**Table: Young's modulus, formation energy, density of states near the Fermi level and Poisson's ratio of crystals of two elements**

This table collects calculated Young's modulus, formation energy, density of states near the Fermi level and Poisson's ratio for 7 crystals of two elements. The calculations used BLYP and were carried out in VASP 6.6.1.

| crystal | Young's modulus (GPa) | formation energy (eV/atom) | DOS within 0.2 eV of the Fermi level (states/eV per atom) | Poisson's ratio |
|---|---|---|---|---|
| LaB6 (Pm-3m) | 300.16 | -0.5626 | 0.148 | 0.1966 |
| MoB2 (P6/mmm) | 377.42 | -0.1593 | 0.549 | 0.2680 |
| YSe (zinc blende) | 25.93 | -1.4989 | 0.673 | 0.4062 |
| YB6 (Pm-3m) | 201.19 | -0.4294 | 0.128 | 0.2971 |
| YSe (rock salt) | 71.38 | -1.7624 | 0.569 | 0.3295 |
| WB2 (P6/mmm) | 339.88 | 0.0552 | 0.548 | 0.3024 |
| LuB6 (Pm-3m) | 160.56 | -0.3105 | 0.123 | 0.3394 |

YSe (zinc blende) shows the highest Poisson's ratio in the table (0.4062). The lowest Poisson's ratio belongs to LaB6 (0.1966). There is an inverse tendency: where the Young's modulus is higher, the Poisson's ratio is usually lower. One exception is MoB2 compared with LaB6. Its Young's modulus of 377.42 GPa exceeds the 300.16 GPa of LaB6, while its Poisson's ratio of 0.2680 is higher than the 0.1966 of LaB6. A mean Poisson's ratio of 0.3443 is found for the 3 crystals that contain yttrium. The other crystals average 0.2766.